## Formation energy, Debye temperature, electronic permittivity and band gap computed for a set of crystals that contain barium

We calculated formation energy, Debye temperature, electronic permittivity and band gap for 7 crystals that contain barium. All values come from PBEsol calculations carried out in VASP. It is worth remembering that PBEsol usually gives band gaps smaller than those found by measurement.

```
crystal             formation energy (eV/atom)  elastic Debye temperature (K)  electronic relative permittivity  band gap (eV)
BaCdF4 (R-3m)                          -2.9564                          216.9                              2.65           3.78
K2BaS2 (P-3m1)                         -1.4535                          227.4                              3.90           2.68
BaSrC4S4N4 (C2)                        -0.4812                          244.1                              3.51           3.69
BaSrMo2O8 (I-4)                        -2.6325                          324.7                              3.71           3.83
Ba2LaTaO6 (Fm-3m)                      -3.1781                          347.1                              4.71           3.45
BaSrZr2O6 (Amm2)                       -3.3799                          522.3                              4.78           3.21
BaSr2Ti3O9 (P-3m1)                     -3.2725                          661.0                              6.50           1.79
```

As a rule, though not without exceptions, the electronic permittivity is higher for crystals whose Debye temperature is higher. The tendency does not hold for BaSrC4S4N4 and K2BaS2. Although the Debye temperature of BaSrC4S4N4 is higher (244.1 K compared with 227.4 K), its electronic permittivity of 3.51 is lower than the 3.90 of K2BaS2. Of all the entries, BaSr2Ti3O9 reaches the highest Debye temperature and BaCdF4 the lowest, with 661.0 K and 216.9 K respectively.